We run GPAW 26.7.0 with HSE06@PBE on 11 crystals that contain phosphorus and report their calculated band gaps in the table. A relaxation with PBEsol precedes these calculations and fixes the structures. Unlike the other columns, the mean atomic mass depends only on the formula.

```
crystal        structure  band gap (eV)  mean atomic mass (u)
Al3GaIn4P8          P3m1          2.071                  53.6
SrLiAl2InP4        P-42m          1.660                  43.0
AlGa2In2As2P3         Cm          1.643                  63.9
B3PN2               Imm2          1.529                  15.2
AlGa2BP4              Pm          1.474                  37.6
Al3Sb2P            I-4m2          1.466                  59.2
Al5Sb4P             Imm2          1.311                  65.3
Al3InB2P6             Cm          1.125                  33.6
ZnPdP4                Pc          1.063                  49.3
K2Zr2Au2PN3         Fmm2          0.951                  72.8
BeSiP2               R3m          0.939                  24.8
```

The band gap ranges from 0.939 eV for BeSiP2 to 2.071 eV for Al3GaIn4P8. In this table, the mean atomic mass and the band gap show no clear relation. The mean band gap reaches 1.729 eV among the 3 crystals that contain gallium and 1.256 eV among the rest.